The table lists band gap and effective electron mass for 15 crystals of space group Cm. All values were calculated with r2SCAN+rVV10 in VASP. Before these calculations, all structures had been relaxed with r2SCAN+D3(BJ). These calculations do not show whether all of these crystals can be made. Some exist only on paper.

\begin{tabular}{lrr}
\hline
crystal & band gap (eV) & electron mass (mₑ) \\
\hline
In4Se3S & 0.896 & 0.13 \\
In6Te2Se3S & 0.798 & 0.14 \\
Ga6Te2Se3S & 1.174 & 0.20 \\
Sn3Se5S & 1.013 & 0.34 \\
InB4As2N3 & 0.430 & 0.47 \\
Pt2Sn2SeS7 & 1.209 & 0.52 \\
GaB4As2N3 & 0.929 & 0.53 \\
Be2Br3Cl & 6.059 & 0.55 \\
Be2BrCl3 & 6.578 & 0.60 \\
Mo4Se7S & 0.947 & 0.63 \\
Mo3TeSeS4 & 0.915 & 0.63 \\
WMoSe2S2 & 1.011 & 0.65 \\
WMo3S8 & 0.996 & 0.73 \\
Hf2Sn2Se5S3 & 0.964 & 0.74 \\
HfSn2Se4S2 & 0.607 & 0.99 \\
\hline
\end{tabular}

For effective electron mass, the top value is 0.99 mₑ, for HfSn2Se4S2. The bottom value is 0.13 mₑ, for In4Se3S. The effective electron mass does not follow the band gap in any clear way in these data. For Sn3Se5S and WMo3S8, the band gap is close (1.013 eV, 0.996 eV). The effective electron mass is 0.34 mₑ for Sn3Se5S and 0.73 mₑ for WMo3S8. The 3 crystals that contain indium have a mean effective electron mass of 0.25 mₑ. The others have a mean effective electron mass of 0.59 mₑ.